Computed transverse speed of sound and volume per atom of elemental crystals

The transverse speed of sound and volume per atom of 9 elemental crystals were determined by GFN1-xTB calculations in tblite and are presented below.

```
crystal  structure  transverse speed of sound (km/s)  volume per atom (Å³)
Ge            Ia-3                             2.511                22.567
Ge        P4_32_12                             2.667                22.370
Ge           Pm-3m                             2.171                19.815
Ti             hcp                             3.585                18.298
W              bcc                             2.820                17.090
Ir             fcc                             2.288                15.242
Ru             fcc                             3.555                14.059
C           I4/mmm                            11.235                 5.858
C          diamond                            11.910                 5.566
```

- Crystals with a higher transverse speed of sound tend to have a smaller volume per atom.
- This tendency is not without exceptions. Although Ge (Ia-3) has the higher transverse speed of sound (2.511 km/s against 2.171 km/s for Ge (Pm-3m)), its volume per atom of 22.567 Å³ is larger than that of Ge (Pm-3m), 19.815 Å³.
- A comparable exception arises for Ge (P4_32_12) and Ir. The higher transverse speed of sound belongs to Ge (P4_32_12) (2.667 km/s, compared with 2.288 km/s for Ir), but the volume per atom of Ge (P4_32_12), 22.370 Å³, is larger than that of Ir, 15.242 Å³.